We calculated the surface energy and mean nearest-neighbour distance of 11 films that contain iron at the CHGNet 0.3.0 level with the chgnet package. The values are listed in the table below.

```
crystal,crystal structure,film,surface energy (J/m²),mean nearest-neighbour distance (Å)
FeNi(100),P4/nmm,6.1 Å,1.8,2.44
MnFe6(001),C2/m,11.3 Å,1.6,2.40
FeCo3(110),P4/mmm,7.1 Å,1.5,2.42
Fe3CoB2(110),Fmm2,7.2 Å,1.5,2.01
Fe3Mo(0001),P6_3/mmc,8.1 Å,1.5,2.49
FeNi3(111),Cu3Au type,6.0 Å,1.4,2.48
AlFe(110),CsCl type,8.3 Å,1.2,2.49
MnFeCoNi(110),P4mm,8.2 Å,1.2,2.39
FeGe(10-10),P6/mmm,14.3 Å,1.0,2.42
FeSbO4(110),I4_1md,9.4 Å,0.8,1.98
FeTe(10-10),NiAs type,10.7 Å,0.3,2.58
```

Across the table, the surface energy is highest for FeNi(100) (1.8 J/m²) and lowest for FeTe(10-10) (0.3 J/m²). Within this set, the mean nearest-neighbour distance shows no systematic dependence on the surface energy.